### Computed density, maximum zone-centre phonon frequency without LO shift, mean nearest-neighbour distance and minimum optical phonon frequency for crystals of space group P-6m2 that contain nitrogen

We calculated the density, maximum zone-centre phonon frequency without LO shift, mean nearest-neighbour distance and minimum optical phonon frequency of 9 crystals of space group P-6m2 that contain nitrogen with PBEsol, using the unnamed plane-wave code, and collected the results in the table.

| crystal | density (g/cm³) | max. phonon at Γ, no LO shift (cm⁻¹) | mean nearest-neighbour distance (Å) | min. optical phonon at Γ (cm⁻¹) |
|---|---|---|---|---|
| Ti3MoN4 | 6.422 | 595.8 | 2.124 | 231.6 |
| TaNb2CN2 | 10.388 | 675.0 | 2.211 | 134.0 |
| Zr2TaNbN4 | 9.634 | 660.9 | 2.212 | 97.2 |
| WMo7N8 | 10.208 | 626.9 | 2.143 | 65.1 |
| Zr3MoN4 | 7.869 | 615.7 | 2.217 | 36.8 |
| AlMo4SiN2 | 7.844 | 614.9 | 2.271 | 22.5 |
| Hf3MoN4 | 12.986 | 635.4 | 2.212 | -81.7 |
| Ru2Mo3N5 | 9.286 | 616.0 | 2.091 | -129.2 |
| ZrGeN2 | 6.412 | 552.1 | 2.279 | -266.8 |

- Compare the maximum zone-centre phonon frequency without LO shift and density columns: a higher maximum zone-centre phonon frequency without LO shift tends to go with a higher density.
- Not every pair follows this. For TaNb2CN2 and Hf3MoN4 the maximum zone-centre phonon frequency without LO shift is 675.0 cm⁻¹ and 635.4 cm⁻¹, and the density is 10.388 g/cm³ and 12.986 g/cm³, so TaNb2CN2 has the higher maximum zone-centre phonon frequency without LO shift but the lower density.
- Start with the extremes: the density is highest for Hf3MoN4, at 12.986 g/cm³, and lowest for ZrGeN2, at 6.412 g/cm³.

When a phonon frequency in the table is negative, it is really imaginary. The structure is then not stable in the form given.